We calculated the mean nearest-neighbour distance, density and Fermi velocity of 10 crystals of two elements with r2SCAN+SOC in VASP. The results are collected in the table below.

| crystal | mean nearest-neighbour distance (Å) | density (g/cm³) | mean Fermi velocity (×10⁵ m/s) |
|---|---|---|---|
| Li3Cd (Fm-3m) | 2.88 | 3.020 | 8.264 |
| Li3Au (Fm-3m) | 2.70 | 5.961 | 7.566 |
| ScAg (CsCl type) | 2.96 | 6.362 | 5.176 |
| NbSe (NiAs type) | 2.65 | 7.914 | 4.904 |
| YRh (CsCl type) | 2.96 | 7.973 | 5.128 |
| AlRh (CsCl type) | 2.58 | 8.164 | 5.846 |
| AuBr (rock salt) | 2.87 | 9.759 | 4.126 |
| InRh (CsCl type) | 2.78 | 10.932 | 4.117 |
| AlIr (CsCl type) | 2.59 | 13.547 | 4.875 |
| YPt3 (Cu3Au type) | 2.90 | 16.265 | 4.011 |

Of all crystals in the table, Li3Cd has the highest Fermi velocity and YPt3 the lowest. As a rule of thumb for this table, the higher the density, the lower the Fermi velocity. Not every pair of crystals follows it. The tendency does not hold for AlRh and NbSe. For AlRh, the density is 8.164 g/cm³ and the Fermi velocity is 5.846 ×10⁵ m/s. For NbSe, they are 7.914 g/cm³ and 4.904 ×10⁵ m/s. So AlRh has the higher density but the higher Fermi velocity.